**Calculated values of band gap and mean nearest-neighbour distance across crystals that contain oxygen**

For 11 crystals that contain oxygen, we report the band gap and mean nearest-neighbour distance as obtained from calculations with PBE, run in VASP. Unlike the other columns, the mean atomic mass is not calculated in these runs. It is derived from the formula alone.

| crystal | structure | mean atomic mass (u) | band gap (eV) | mean nearest-neighbour distance (Å) |
|---|---|---|---|---|
| Ca2CdGeO5 | Pmm2 | 38.35 | 1.832 | 1.9925 |
| LuYAl2O6 | Pm | 41.38 | 3.757 | 1.9376 |
| HfMoO5 | I4mm | 50.63 | 0.978 | 1.8674 |
| WGeO4 | P4/mmm | 53.41 | 0.000 | 2.1171 |
| MoSO6 | P4/mmm | 28.00 | 0.000 | 1.7028 |
| LaYNb2O8 | C2 | 45.13 | 3.795 | 1.9698 |
| La2YSc3O9 | P-3m1 | 43.04 | 2.657 | 2.1409 |
| BaCrO2 | P4/mmm | 55.33 | 0.000 | 2.2005 |
| BaSrZrHfO6 | P4mm | 59.07 | 3.335 | 2.2531 |
| BaSrCaMoO6 | F-43m | 45.70 | 2.078 | 2.1712 |
| Li5In3O4 | C2/m | 36.93 | 0.000 | 1.9847 |

Across the table, crystals with a higher mean atomic mass tend to have a larger mean nearest-neighbour distance as well, although the trend is not strict. One departure from this trend is HfMoO5: its mean atomic mass of 50.63 u is higher than that of Ca2CdGeO5 (38.35 u), yet its mean nearest-neighbour distance, 1.8674 Å, is smaller than the 1.9925 Å of Ca2CdGeO5.